## Crystals of the ReO3 type: calculated density and lattice parameter a

Using LDA calculations run in VASP, the density and lattice parameter a were determined for 8 crystals of the ReO3 type. The results are shown below. Unlike the other columns, the mean atomic mass does not come from the calculations. It is fixed by the formula of each crystal.

```
crystal,density (g/cm³),mean atomic mass (u),a (Å)
AgPt3,10.26,173.28,4.82
Au3Pd,9.63,174.33,4.94
Cu3N,6.56,51.16,3.73
WS3,4.74,70.00,4.61
La3Ag,4.50,131.15,5.78
In3As,4.06,104.85,5.56
ZrH3,2.81,23.56,3.82
ScF3,2.68,25.49,3.98
```

Sorting the crystals by lattice parameter a reveals a general tendency for the mean atomic mass to be higher where the lattice parameter a is larger. A counterexample is provided by La3Ag, whose lattice parameter a of 5.78 Å is larger than the 4.94 Å of Au3Pd, while its mean atomic mass of 131.15 u is lower than that of Au3Pd, which is 174.33 u. The two ends of the range in lattice parameter a are marked by La3Ag, with 5.78 Å, and by Cu3N, with 3.73 Å.